**Computed elastic constant C13 and transverse speed of sound across a set of crystals of space group P6_3/mmc**

The table below lists the elastic constant C13 and transverse speed of sound of 11 crystals of space group P6_3/mmc, all calculated with PET-OMAD-S in UPET 0.3.1.

<table>
<tr><th>crystal</th><th>C13 (GPa)</th><th>transverse speed of sound (km/s)</th></tr>
<tr><td>CsNa2</td><td>1.1</td><td>1.11</td></tr>
<tr><td>Rb3As</td><td>3.7</td><td>1.23</td></tr>
<tr><td>BaNa2</td><td>4.5</td><td>0.83</td></tr>
<tr><td>LiMgSn</td><td>10.6</td><td>2.06</td></tr>
<tr><td>KCuP</td><td>11.7</td><td>2.32</td></tr>
<tr><td>KZnAs</td><td>12.3</td><td>2.45</td></tr>
<tr><td>BaAuAs</td><td>33.9</td><td>1.91</td></tr>
<tr><td>LiNbS2</td><td>34.9</td><td>3.47</td></tr>
<tr><td>Ti3GaC2</td><td>79.9</td><td>4.62</td></tr>
<tr><td>CuScO2</td><td>103.0</td><td>2.56</td></tr>
<tr><td>Nb2SiAs</td><td>128.4</td><td>3.22</td></tr>
</table>

Moving to entries with a higher transverse speed of sound, one usually finds that the elastic constant C13 is higher as well. An exception is KCuP: its transverse speed of sound (2.32 km/s) is higher than that of BaAuAs (1.91 km/s), yet its elastic constant C13, 11.7 GPa, is lower than that of BaAuAs (33.9 GPa).